**Comparing effective hole mass and minimum direct gap across crystals of space group P4/mmm**

In this section we compare 9 crystals of space group P4/mmm. With r2SCAN in the unnamed code, we calculate their effective hole mass and minimum direct gap, which the table lists. The calculations use crystal structures that we relax beforehand with PBE. Unlike the other columns, the mean atomic mass is not a calculated result but follows from the formula.

```
crystal    hole mass (mₑ)  mean atomic mass (u)  minimum direct gap (eV)
Li2ZnSeO            0.352                    35                    0.899
Ti2SnPbO6           0.439                    52                    1.556
Ba2TaGaO6           1.466                    62                    2.172
Sr2ZrTiO6           1.399                    41                    2.514
YScAl2O6            0.723                    28                    2.888
Ba2ZrSnO6           1.447                    58                    2.992
La2ScAlO6           0.782                    45                    3.420
Sr2ZrSnO6           1.419                    48                    3.453
LuYAl2O6            0.761                    41                    4.153
```

Crystals with a higher mean atomic mass tend to have a larger effective hole mass as well. Compared with Sr2ZrTiO6, Ti2SnPbO6 goes against the trend. It has a higher mean atomic mass, 52 u instead of 41 u, and still its effective hole mass of 0.439 mₑ is smaller than the 1.399 mₑ of Sr2ZrTiO6. Averaged over the 3 crystals that contain zirconium, the effective hole mass is 1.422 mₑ. For the remaining crystals, the mean is 0.754 mₑ. Ba2TaGaO6 has the largest effective hole mass in the table (1.466 mₑ), and Li2ZnSeO has the smallest effective hole mass (0.352 mₑ).